# Crystals that contain sulfur: density and band gap

This table covers density and band gap for 8 crystals that contain sulfur. The numbers come from calculations. They were run in SIESTA 5.4.2 with LDA. The atomic mass values are not results of the calculations. They follow from the composition in the formula.

```
crystal      structure  mean atomic mass (u)  density (g/cm³)  band gap (eV)
Na2S      antifluorite                  26.0            1.964          2.555
Mg4Se3S          Pm-3m                  45.8            3.925          1.913
Zn5Se4S            R3m                  67.5            5.201          1.408
PbBi6S10          R-3m                 104.8            7.025          0.291
Hg2TeS            P3m1                 140.2            8.030          0.000
Mo3SnS8           Imm2                  55.3            5.077          0.000
Zn2Cd3S5        I4/mmm                  62.8            5.861          0.000
Hg2TeS          P4/mmm                 140.2            9.964          0.000
```

- Hg2TeS (P4/mmm) has the highest density in the table, at 9.964 g/cm³. Na2S has the lowest, at 1.964 g/cm³.
- There is a trend here. Where the mean atomic mass is higher, the density is mostly higher as well.
- An exception is Zn5Se4S compared with Zn2Cd3S5. Its mean atomic mass is higher: 67.5 u versus 62.8 u. Its density is lower: 5.201 g/cm³ versus 5.861 g/cm³.
- Zn5Se4S has the heavier atoms. Yet it is the less dense of the two. The reason is volume. Each atom of Zn5Se4S takes up 21.5 Å³, against 17.8 Å³ for Zn2Cd3S5. Density is mean atomic mass over volume per atom. The extra volume more than makes up for the extra mass.